# Calculated minimum direct gaps for crystals that contain tungsten

Using CP2K and PBE, we determined the minimum direct gaps of 11 crystals that contain tungsten. The table summarizes these results. The crystal structures had been relaxed with r2SCAN before these calculations. The mean atomic mass was not a result of the calculations but followed from the chemical formula.

```
crystal    structure  mean atomic mass (u)  minimum direct gap (eV)
WBi2O6          Cmce                 77.53                      1.0
BaWO4         I4_1/a                 64.19                      4.7
BaWO4           Cmcm                 64.19                      2.2
BaWO4       I4_1/amd                 64.19                      4.6
HfWO5         Pmn2_1                 63.19                      1.0
Sr2MgWO6        I4/m                 47.94                      3.1
Sr2MgWO6       Fm-3m                 47.94                      3.0
TiWO5         Pmn2_1                 44.53                      1.5
TiWO5           I4mm                 44.53                      0.7
WMo2TeO12         P4                 43.46                      0.8
Mg6WTeO12        R-3                 32.46                      3.6
```

Of the crystals listed, BaWO4 (I4_1/a) had the largest minimum direct gap (4.7 eV) and TiWO5 (I4mm) the smallest (0.7 eV). The values gave no indication of a clear link between the minimum direct gap and the mean atomic mass. For the 3 crystals that contain barium, the mean minimum direct gap came to 3.8 eV. For the remaining crystals it came to 1.8 eV.